## Calculated density of states near the Fermi level and substitution energy for point defects in crystals that contain copper

Calculated data: density of states near the Fermi level and substitution energy of 6 point defects in crystals that contain copper. Method: PBE+D3(BJ). Program: VASP.

| crystal | crystal structure | defect | DOS within 0.4 eV of the Fermi level (states/eV per atom) | substitution energy (eV) |
|---|---|---|---|---|
| Sc2CuSeS3 | P-6m2 | As-doped, cell of 28 atoms | 0.4 | 1.816 |
| GaCuSb2Te5 | P3m1 | I-doped, cell of 36 atoms | 0.3 | -0.402 |
| Al2Cu | I4/mmm | Pt-doped, cell of 27 atoms | 0.3 | -1.721 |
| CuSnO2 | P4mm | In-doped, cell of 32 atoms | 0.3 | -2.092 |
| CuIBr | P-4m2 | Se-doped, cell of 24 atoms | 0.9 | 1.308 |
| Cu2TeSe | Pmm2 | Ag-doped, cell of 32 atoms | 0.4 | 0.327 |

For substitution energy, the top value is 1.816 eV, for As-doped Sc2CuSeS3. The bottom value is -2.092 eV, for In-doped CuSnO2. A higher substitution energy mostly goes with a higher density of states near the Fermi level in this table. As-doped Sc2CuSeS3 goes against this: its substitution energy is higher than that of Se-doped CuIBr (1.816 eV against 1.308 eV), yet its density of states near the Fermi level is lower (0.4 states/eV per atom against 0.9 states/eV per atom).

The energies listed assume neutral defects and the pure elements as the source and sink of atoms.